### Computed basal-plane phonon-limited resistivity at 300 K, bulk modulus, elastic constant C44 and product of resistivity and mean free path for crystals of space group P-6m2 that contain carbon

For 8 crystals of space group P-6m2 that contain carbon, I calculated the basal-plane phonon-limited resistivity at 300 K, bulk modulus, elastic constant C44 and product of resistivity and mean free path with PBEsol as implemented in the unnamed code. The results are collected in the following table.

| crystal | basal-plane phonon-limited resistivity at 300 K (μΩ cm) | bulk modulus (GPa) | C44 (GPa) | resistivity × mean free path (×10⁻¹⁶ Ω m²) |
|---|---|---|---|---|
| ZrVC2 | 47 | 205 | 131.0 | 17.6 |
| Mo2AlC | 19 | 225 | 167.8 | 11.2 |
| TaNb2CN2 | 13 | 326 | 179.2 | 13.5 |
| Mo2GeC | 28 | 263 | 202.1 | 14.2 |
| TaMo2CN2 | 15 | 372 | 222.1 | 13.1 |
| TaW2C3 | 18 | 371 | 232.2 | 13.8 |
| W2SiC | 25 | 301 | 238.6 | 15.2 |
| TiW2CN2 | 17 | 365 | 251.8 | 25.8 |

There is a general tendency for the basal-plane phonon-limited resistivity at 300 K to be lower when the bulk modulus is higher. For TaW2C3 and TaNb2CN2, the trend is reversed: TaW2C3 has the higher bulk modulus of the two (371 GPa and 326 GPa), but the basal-plane phonon-limited resistivity at 300 K of TaW2C3 (18 μΩ cm) is higher than that of TaNb2CN2 (13 μΩ cm). TaMo2CN2 has the highest bulk modulus in the table, at 372 GPa, while the lowest bulk modulus, 205 GPa, belongs to ZrVC2. The mean bulk modulus is 356 GPa among the 3 crystals that contain tantalum and 272 GPa among the others.